**Minimum direct gaps of crystals with the wurtzite structure**

The workflow computed minimum direct gaps for 9 crystals with the wurtzite structure. It used PBEsol+D3(BJ) as the method and PySCF as the program. The results are collected in the following table. Structure relaxation was done in a separate step with PBEsol. The mean atomic mass is not a calculated result. It follows directly from the chemical formula.

```
crystal  minimum direct gap (eV)  mean atomic mass (u)
InP                          0.6                 72.90
ZnO                          0.6                 40.69
ZnSe                         1.2                 72.18
ZnTe                         1.3                 96.49
ZnS                          2.1                 48.72
AlP                          2.3                 28.98
GeC                          3.2                 42.32
AlN                          4.2                 20.49
LiF                          7.5                 12.97
```

The series ZnO 0.6 eV, ZnS 2.1 eV, ZnSe 1.2 eV, ZnTe 1.3 eV replaces one element by the next one down its group. The minimum direct gap does not change in one direction along it. The data show an inverse tendency. A higher mean atomic mass generally comes with a smaller minimum direct gap. Compare ZnTe with ZnO. The mean atomic mass is 96.49 u for ZnTe and 40.69 u for ZnO, so it is higher for ZnTe. The minimum direct gap is 1.3 eV for ZnTe and 0.6 eV for ZnO, which is larger for ZnTe. The 4 crystals that contain zinc have a mean minimum direct gap of 1.3 eV. The other crystals have a mean minimum direct gap of 3.6 eV.